Point defects in crystals that contain magnesium: distance to the site's neighbours and change in volume per atom

The table below gives the distance to the site's neighbours and change in volume per atom of 15 point defects in crystals that contain magnesium, calculated with MACE-MPA-0 in MACE.

```
crystal	crystal structure	defect	mean distance to neighbours (Å)	change in volume (%)
Mg3ZnO4	P3m1	Ga-doped, cell of 32 atoms	1.911	0.748
MgI2O6	P2_1	8.33% F	2.043	2.783
Mg4ZnO5	C2/m	Cl-doped, cell of 30 atoms	2.389	4.990
MgZnO2	P3m1	8.33% N	1.969	0.333
MgPbSeS	P-6m2	25% Al, +1.6% biaxial strain in the (0001) plane	2.738	1.454
KMgAs	P6_3mc	Ga-doped, cell of 24 atoms	2.498	-0.646
MgCd3S4	P2_1/m	Te-doped, cell of 32 atoms	2.887	2.293
Mg2Zn2CdO5	R3m	25% Fe	2.036	0.567
MgBe4Se4S	Imm2	P-doped, cell of 50 atoms	2.291	0.206
Mg3Al2N4	C2/c	8.33% Na	2.505	1.417
MgTa2O6	P4_2/mnm	Se-doped, cell of 36 atoms	2.431	4.215
MgZnSe2	P3m1	As-doped, cell of 32 atoms	2.529	0.808
Ba2MgGa7	P-4m2	10% La	3.511	-1.158
Mg2ZnO3	I4/mmm	25% Li, +1.6% biaxial strain in the (001) plane	2.159	-1.370
MgCd	P3m1	16.7% In, +1.5% biaxial strain in the (0001) plane	3.230	0.770
```

The change in volume per atom ranges from -1.370 % for Mg2ZnO3 with 25% Li to 4.990 % for Cl-doped Mg4ZnO5. Within this set of crystals, the change in volume per atom cannot be read off from the distance to the site's neighbours.